The table covers 8 crystals that contain nitrogen. Its columns give the densities of states near the Fermi level, computed with optB88-vdW in CP2K 2026.2. The calculations used structures already relaxed with a different method, PBEsol. One column is different: the mean atomic mass is taken from the formula, not from the calculations.

```
crystal           mean atomic mass (u)  DOS within 0.2 eV of the Fermi level (states/eV per atom)
Nb3CN2 (I4/mmm)                  53.12                                                       0.45
Ti2Nb3CN4 (Immm)                 44.25                                                       0.42
HfTi2CN2 (Imm2)                  52.37                                                       0.37
ZrHf2TiN4 (P2/m)                 69.01                                                       0.37
HfTi4CN4 (Imm2)                  43.80                                                       0.37
Ti5C2N3 (C2/m)                   30.54                                                       0.34
HfTaNbN3 (Imm2)                  82.39                                                       0.32
Ga2PN (R3m)                      46.11                                                       0.08
```

The density of states near the Fermi level ranges from 0.08 states/eV per atom for Ga2PN to 0.45 states/eV per atom for Nb3CN2. Do not look for a pattern between density of states near the Fermi level and mean atomic mass here. The table shows none.

Calculations like these do not tell us whether every crystal here can be made. Some exist only on paper.